Data brief on crystals of space group I4/mmm that contain oxygen: band gaps

For 10 crystals of space group I4/mmm that contain oxygen, I give the band gaps below. These are calculated values, obtained with HSE06 as implemented in VASP 6.6.1. All calculations start from structures relaxed with PBEsol. The mean atomic mass is not a calculated result. It follows directly from the formula.

```
crystal      band gap (eV)  mean atomic mass (u)
Bi2SO2                 1.5                  96.4
Y2TeO2                 1.7                  67.5
Sr2Mg3As2O2            2.0                  47.8
Zr2N2O                 2.7                  45.3
Y2CuO4                 0.0                  43.6
KCuO                   2.9                  39.5
Sr3Ti2O7               3.4                  39.2
Li3SbO4                3.5                  25.8
Li3AsO4                3.1                  20.0
Li3PO4                 4.4                  14.5
```

Li3PO4 has the largest band gap here (4.4 eV), while Y2CuO4 has the smallest (0.0 eV). On the whole, a higher mean atomic mass mostly comes with a smaller band gap here. Compare Y2TeO2 with Y2CuO4: Y2TeO2 has the higher mean atomic mass (67.5 u versus 43.6 u), but a band gap (1.7 eV) that is larger than that of Y2CuO4 (0.0 eV). For the 3 entries that contain lithium, the mean band gap comes to 3.7 eV. For the others it is 2.0 eV. I see no consistent direction for the band gap in the series Li3PO4 4.4 eV, Li3AsO4 3.1 eV, Li3SbO4 3.5 eV, where one element moves down its group.